Table of band gaps for crystals of space group Cm that contain phosphorus

For 9 crystals of space group Cm that contain phosphorus, the band gaps given here were calculated with PBE, using CP2K. The crystal structures had been relaxed with PBEsol before these calculations. The column for mean atomic mass needs no calculation, since it follows from the chemical formula.

| crystal | mean atomic mass (u) | band gap (eV) |
|---|---|---|
| GaIn3Sb3P | 101.30 | 0.00 |
| Ga4Sb3P | 84.39 | 0.00 |
| TaNbP2 | 83.95 | 0.00 |
| TaNb3As2P2 | 83.93 | 0.00 |
| GaIn3As2P2 | 78.25 | 0.20 |
| Al6Sb3As2P | 59.00 | 0.44 |
| Ga5AsP4 | 54.74 | 1.29 |
| AlGaInP3 | 50.74 | 1.58 |
| Al5As3P2 | 42.16 | 1.52 |

Among the 3 crystals that contain aluminium, the band gap averages 1.18 eV, while the others average 0.25 eV. In general, the band gap tends to be smaller where the mean atomic mass is higher, though not in every case. For AlGaInP3 (mean atomic mass 50.74 u, band gap 1.58 eV) and Al5As3P2 (mean atomic mass 42.16 u, band gap 1.52 eV), the tendency fails: the higher mean atomic mass belongs to AlGaInP3, yet its band gap is larger.